Calculated Young's modulus, effective hole mass and elastic constant C11 for crystals that contain oxygen

For 11 crystals that contain oxygen I calculated the Young's modulus, effective hole mass and elastic constant C11 with r2SCAN+rVV10, using the unnamed plane-wave code, and collected the results in the table below.

| crystal | structure | Young's modulus (GPa) | hole mass (mₑ) | C11 (GPa) |
|---|---|---|---|---|
| Cu3AgO2 | R-3m | 26.20 | 0.53 | 108.2 |
| LaBiI2O2 | P4mm | 47.43 | 0.74 | 106.9 |
| BaSnO2 | P4mm | 78.74 | 0.71 | 112.6 |
| WMoO4 | P-6m2 | 165.28 | 0.50 | 544.5 |
| TiSnPb2O6 | P4mm | 167.30 | 0.61 | 288.1 |
| MgZnGe2O6 | R3 | 236.77 | 2.20 | 387.6 |
| MgTiO3 | R3c | 237.31 | 1.88 | 339.7 |
| Lu2Zr2O7 | Fd-3m | 249.06 | 1.23 | 336.5 |
| TaAlPb2O6 | Fm-3m | 265.65 | 0.46 | 308.6 |
| TaNbAl2Pb4O12 | I4/mmm | 288.51 | 0.48 | 358.5 |
| BaTiO3 | cubic perovskite | 301.17 | 1.17 | 326.8 |

There is no clear trend linking elastic constant C11 and effective hole mass among the entries here. The largest effective hole mass in the table belongs to MgZnGe2O6 (2.20 mₑ). The smallest belongs to TaAlPb2O6 (0.46 mₑ).

Keep in mind that calculations like these do not tell you whether all of these crystals can be made. Some of them exist only on paper.